For 7 crystals that contain germanium, we calculated the formation energy, volume per atom and density with MACE-MPA-0, using MACE, and the results are collected in the table below.

```
crystal         structure  formation energy (eV/atom)  volume per atom (Å³)  density (g/cm³)
HfGe3O8              P2/m                       -2.22                 10.43             6.96
Na2Ga2Si3GeO12         P1                       -2.43                 11.18             3.97
Ge2SiN4                Pm                       -0.46                 11.93             4.56
Co4SiGe3               R3                       -0.29                 11.96             8.36
NiPdGe2            Pmc2_1                       -0.37                 15.06             8.55
MgGeP2              I-42d                       -0.32                 22.32             2.96
GeSe2            P4_12_12                       -0.22                 28.45             4.49
```

The values of the volume per atom span from 10.43 Å³, found for HfGe3O8, to 28.45 Å³, found for GeSe2. The formation energy and the volume per atom largely move together, so a higher formation energy mostly comes with a larger volume per atom. The trend does not hold for HfGe3O8 and Na2Ga2Si3GeO12. Although the formation energy of HfGe3O8, -2.22 eV/atom, is higher than that of Na2Ga2Si3GeO12, -2.43 eV/atom, its volume per atom is smaller, at 10.43 Å³ against 11.18 Å³.